The table lists band gap and Young's modulus for 6 crystals that contain boron, calculated at the r2SCAN+D3(BJ) level with VASP 6.6.1.

```
crystal            band gap (eV)  Young's modulus (GPa)
BAs (zinc blende)            1.4                 316.60
B2SbAs (P-4m2)               0.9                 254.70
InBN2 (P-4m2)                1.1                 296.13
BP (zinc blende)             1.4                 399.06
BSb (zinc blende)            0.9                 215.14
Al3BSb2As2 (Amm2)            0.2                 111.46
```

The Young's modulus tends to follow the band gap: a larger band gap usually comes with a higher Young's modulus. The Young's modulus of BP, 399.06 GPa, is the highest Young's modulus listed, while that of Al3BSb2As2, 111.46 GPa, is the lowest Young's modulus. Averaged over the 3 crystals that contain antimony, the Young's modulus is 193.77 GPa, compared with 337.26 GPa for the rest.